## Density and mean nearest-neighbour distance of crystals that contain indium

The table collects PBE results from the unnamed code for the density and mean nearest-neighbour distance of 17 crystals that contain indium. The calculations do not produce the mean atomic mass, which follows from the chemical formula.

| crystal | density (g/cm³) | mean nearest-neighbour distance (Å) | mean atomic mass (u) |
|---|---|---|---|
| AlIn3P2N2 (Amm2) | 5.0 | 2.2100 | 57.7 |
| GaInO3 (P6_3/mmc) | 6.5 | 2.0151 | 46.5 |
| InCuO (Pma2) | 5.9 | 1.9768 | 64.8 |
| GaInSbAs (Pmm2) | 5.3 | 2.6250 | 95.3 |
| AlInFe2Co4 (R-3m) | 8.1 | 2.4404 | 61.2 |
| InSn (I-4m2) | 6.9 | 3.0755 | 116.8 |
| La2Ga5In5Co (I-4m2) | 6.8 | 2.7782 | 96.9 |
| In2AsP (Cm) | 5.0 | 2.6065 | 83.9 |
| LaInAg2 (Heusler) | 8.2 | 3.1392 | 117.4 |
| In3Sb2As (C222) | 5.4 | 2.7649 | 110.5 |
| AlGaInP3 (Cm) | 3.7 | 2.4100 | 50.7 |
| Hf6In5 (P6_3/mmc) | 10.9 | 3.0106 | 149.5 |
| ZnInCuSb2 (Pmmm) | 6.8 | 2.7653 | 97.5 |
| ScInN2 (P3m1) | 5.1 | 2.1286 | 46.9 |
| Ga2InAu2 (P6_3/mmc) | 10.2 | 2.7068 | 129.6 |
| InW (CsCl type) | 13.6 | 2.8735 | 149.3 |
| In2SbAs (P3m1) | 5.4 | 2.7328 | 106.6 |

- The density ranges from 3.7 g/cm³ for AlGaInP3 to 13.6 g/cm³ for InW.
- A higher density largely goes together with a higher mean atomic mass, though not for every pair of crystals.
- AlInFe2Co4 departs from this trend: its density is higher than that of In3Sb2As (8.1 g/cm³ against 5.4 g/cm³), yet its mean atomic mass is lower (61.2 u against 110.5 u).
- In3Sb2As is less dense than AlInFe2Co4 despite its heavier atoms. The reason lies in the volume per atom, 34.12 Å³ for In3Sb2As against 12.47 Å³ for AlInFe2Co4, which more than offsets the extra mass because density equals mean atomic mass over volume per atom.
- Separating the 3 crystals that contain phosphorus from the rest gives mean values of density of 4.6 g/cm³ and 7.5 g/cm³, respectively.